### Crystals that contain zinc: maximum atomic spin moment and formation energy

Calculated maximum atomic spin moment and formation energy for 9 crystals that contain zinc. Method: PBE. Code: VASP. Mean atomic mass here is a formula value, not an output of the runs.

\begin{tabular}{lrrr}
\hline
crystal & max. spin moment of an atom (μB) & mean atomic mass (u) & formation energy (eV/atom) \\
\hline
Ca2ZnNi2Pb6 (Cmcm) & 0.00 & 136.9 & -0.09 \\
La2Zn3Fe2Sn (Cmcm) & 2.45 & 88.0 & -0.18 \\
Mn6Zn5Rh2 (I-42m) & 3.39 & 66.3 & 0.01 \\
TiV4Zn3 (Ibam) & 0.41 & 56.0 & 0.13 \\
YZnFe2P3 (Cmcm) & 2.25 & 51.3 & -0.52 \\
MnZn4S5 (P3m1) & 4.30 & 47.7 & -0.74 \\
Mn2ZnS4 (spinel) & 2.04 & 43.4 & -0.60 \\
ZnCo3F8 (P2/m) & 2.71 & 32.8 & -1.87 \\
MgMnZnN3 (Cc) & 1.74 & 31.1 & -0.31 \\
\hline
\end{tabular}

Largest value of formation energy is for TiV4Zn3 (0.13 eV/atom). Smallest is for ZnCo3F8 (-1.87 eV/atom). Formation energy and mean atomic mass tend to rise together here. There are exceptions. MgMnZnN3 is an exception with respect to MnZn4S5. Its formation energy is higher (-0.31 eV/atom against -0.74 eV/atom), but its mean atomic mass is lower (31.1 u against 47.7 u).